### Calculated volume per atom and density of crystals that contain tantalum

For 7 crystals that contain tantalum, the table gives the volume per atom and density as calculated with PBE+rVV10L in VASP. Unlike the other columns, the mean atomic mass follows directly from the formula.

| crystal | structure | mean atomic mass (u) | volume per atom (Å³) | density (g/cm³) |
|---|---|---|---|---|
| Ta2W3 | R-3m | 182.68 | 16.8 | 18.10 |
| Ta3Si | Pm-3n | 142.73 | 16.7 | 14.17 |
| TaNb3Bi4 | Pmm2 | 161.95 | 23.1 | 11.65 |
| TaP | WC type | 105.96 | 15.8 | 11.12 |
| TaVN2 | Pmm2 | 64.98 | 9.8 | 10.99 |
| TaW2Si6 | Fmmm | 79.68 | 14.0 | 9.48 |
| TaVMoP3 | P-6 | 70.13 | 14.5 | 8.03 |

Among these crystals, TaNb3Bi4 has the largest volume per atom, at 23.1 Å³, and TaVN2 the smallest volume per atom, at 9.8 Å³. Crystals with a larger volume per atom tend to have a higher mean atomic mass. TaNb3Bi4 runs against this tendency: its volume per atom is larger than that of Ta2W3 (23.1 Å³ vs. 16.8 Å³), but its mean atomic mass is lower (161.95 u vs. 182.68 u).